### Point defects in crystals that contain aluminium: change in volume per atom, density of states near the Fermi level and distance to the site's neighbours

Calculated change in volume per atom, density of states near the Fermi level and distance to the site's neighbours for 6 point defects in crystals that contain aluminium follow. Method: PBE+D4, program: CP2K 2026.2.

```
crystal     crystal structure                                              defect  change in volume (%)  DOS within 0.4 eV of the Fermi level (states/eV per atom)  mean distance to neighbours (Å)
CaAl2             cubic Laves                                              25% La                 1.411                                                        0.5                            3.349
Al7Cu                    C2/m                          Cd-doped, cell of 24 atoms                 1.978                                                        0.4                            2.845
AlAg                  WC type  5.56% Si, −0.8% biaxial strain in the (0001) plane                 0.281                                                        0.3                            2.837
LiAlPI                    R3m                                              25% Zn                 1.377                                                        0.2                            2.387
AlIn2SbP2                P3m1                          Se-doped, cell of 24 atoms                 2.065                                                        0.2                            2.680
AlCd2AgTe4               Pmm2                          Br-doped, cell of 32 atoms                 0.871                                                        0.1                            3.033
```

The table gives no clear connection between density of states near the Fermi level and change in volume per atom. The largest change in volume per atom in the table belongs to Se-doped AlIn2SbP2 (2.065 %), the smallest to AlAg with 5.56% Si (0.281 %).